Calculations with PET-MAD-S 1.6, carried out in UPET, gave the lattice parameter c and volume per atom of 9 crystals of space group Pmc2_1 that contain silicon shown in the table. The mean atomic mass in the table was obtained from the chemical formula and was not a result of the calculations.

\begin{tabular}{lrrr}
\hline
crystal & c (Å) & mean atomic mass (u) & volume per atom (Å³) \\
\hline
Pt2SiSn & 5.775 & 134.2 & 17.81 \\
ZrHfSi2 & 7.073 & 81.5 & 17.31 \\
HfPtSi2 & 5.958 & 107.4 & 16.29 \\
HfTiSi2 & 6.835 & 70.6 & 15.96 \\
Pt2SiGe & 5.768 & 122.7 & 15.81 \\
Si2GeC & 5.771 & 35.2 & 14.84 \\
Ti3NiSi4 & 6.539 & 39.3 & 14.19 \\
NiPdSiGe & 5.459 & 66.5 & 14.04 \\
NiPdSi2 & 5.408 & 55.3 & 13.31 \\
\hline
\end{tabular}

In most cases, a higher mean atomic mass was accompanied by a larger volume per atom. The trend was broken by Pt2SiGe and ZrHfSi2: although the mean atomic mass was higher for Pt2SiGe (122.7 u) than for ZrHfSi2 (81.5 u), the volume per atom of Pt2SiGe was smaller, at 15.81 Å³ against 17.31 Å³. The volume per atom was largest for Pt2SiSn (17.81 Å³) and smallest for NiPdSi2 (13.31 Å³).